A table of computed density of states near the Fermi level and mean nearest-neighbour distance for crystals that contain cobalt

Using r2SCAN+SOC in the unnamed plane-wave code, we computed the density of states near the Fermi level and mean nearest-neighbour distance of 8 crystals that contain cobalt. The table summarizes these results.

```
crystal            DOS within 0.2 eV of the Fermi level (states/eV per atom)  mean nearest-neighbour distance (Å)
Ta2Al3Co (R-3m)                                                          0.8                                 2.59
CoNiSi2 (Pmc2_1)                                                         0.3                                 2.26
AlCo (CsCl type)                                                         0.4                                 2.45
ZrTaCo4Si4 (Cmmm)                                                        0.4                                 2.33
Co2Sn3Pb (Fmm2)                                                          0.5                                 2.72
CoSi (Pnma)                                                              0.5                                 2.26
CoPtO2 (R-3m)                                                            0.1                                 1.92
GaCo (CsCl type)                                                         0.6                                 2.46
```

The mean nearest-neighbour distance reaches its maximum of 2.72 Å for Co2Sn3Pb. Its minimum, 1.92 Å, belongs to CoPtO2. Crystals with a larger mean nearest-neighbour distance tend to have a higher density of states near the Fermi level. The trend is not strict. The trend does not hold for AlCo and CoSi. AlCo has a mean nearest-neighbour distance of 2.45 Å, which is larger than the 2.26 Å of CoSi. Its density of states near the Fermi level of 0.4 states/eV per atom is still lower than the 0.5 states/eV per atom of CoSi.